# Calculated values of longitudinal speed of sound and bulk modulus for crystals of space group Cm that contain tin

Calculations with GFN1-xTB, carried out in tblite, gave the longitudinal speed of sound and bulk modulus of 14 crystals of space group Cm that contain tin shown in the table.

```
crystal     longitudinal speed of sound (km/s)  bulk modulus (GPa)
Si5SnC6                                    9.5              197.14
SiGe9Sn2                                   4.7               68.87
Si4SnC5                                    9.3              194.93
Si3Ge2Sn                                   5.5               75.38
Si2Ge2Sn                                   5.2               74.11
Si3GeSn2                                   5.1               73.69
Ge3Sn2                                     4.3               67.23
Ge3Sn                                      4.5               67.84
Si5Ge5Sn2                                  5.2               70.77
Si5Ge2Sn2C                                 5.7               88.31
Si6GeSn                                    6.5               83.85
Si7Ge4Sn3                                  5.4               75.06
Si3Ge3SnC                                  5.8               94.65
SiGe2Sn3                                   4.2               66.15
```

A tendency was seen for the longitudinal speed of sound to be higher in crystals with a higher bulk modulus. For Si3GeSn2 and Si5Ge5Sn2, the relation was reversed: Si3GeSn2 had the higher bulk modulus (73.69 GPa, compared with 70.77 GPa), yet its longitudinal speed of sound (5.1 km/s) was lower than that of Si5Ge5Sn2 (5.2 km/s).

Among these crystals, the longitudinal speed of sound reached its maximum of 9.5 km/s for Si5SnC6 and its minimum of 4.2 km/s for SiGe2Sn3. The mean longitudinal speed of sound was 7.6 km/s among the 4 crystals that contain carbon and 5.1 km/s among those that did not.